The elastic constant C44, formation energy and transverse speed of sound in this table were calculated for 15 crystals of space group P4/mmm with PET-OMat-S. The calculations were run in UPET 0.3.1.

| crystal | C44 (GPa) | formation energy (eV/atom) | transverse speed of sound (km/s) |
|---|---|---|---|
| Lu2Ga8Cu | 35.12 | -0.3722 | 2.03 |
| ZnPt | 77.14 | -0.5672 | 2.07 |
| HfTaSi2 | 18.06 | -0.3040 | 2.22 |
| NaLaPI | 13.26 | -1.2383 | 2.32 |
| ReW3 | 145.35 | 0.0418 | 2.66 |
| Al6CoPtRh4 | 102.85 | -0.9669 | 2.91 |
| TaAl2Co | 103.66 | -0.2549 | 3.04 |
| Ti2AlMo | 53.88 | -0.3419 | 3.19 |
| Rh2WMo | 176.74 | -0.1722 | 3.22 |
| LaHfN2 | 104.91 | -1.2770 | 3.26 |
| Al4CoPtRu2 | 104.08 | -0.7534 | 3.30 |
| Ti5Al4Cu | 99.20 | -0.3453 | 3.57 |
| Al4Co4NiRu | 130.35 | -0.4315 | 3.67 |
| Al2NiRu | 104.68 | -0.6860 | 3.75 |
| TaVC2 | 157.74 | -0.5166 | 4.29 |

The formation energy does not follow the elastic constant C44 in any clear way here.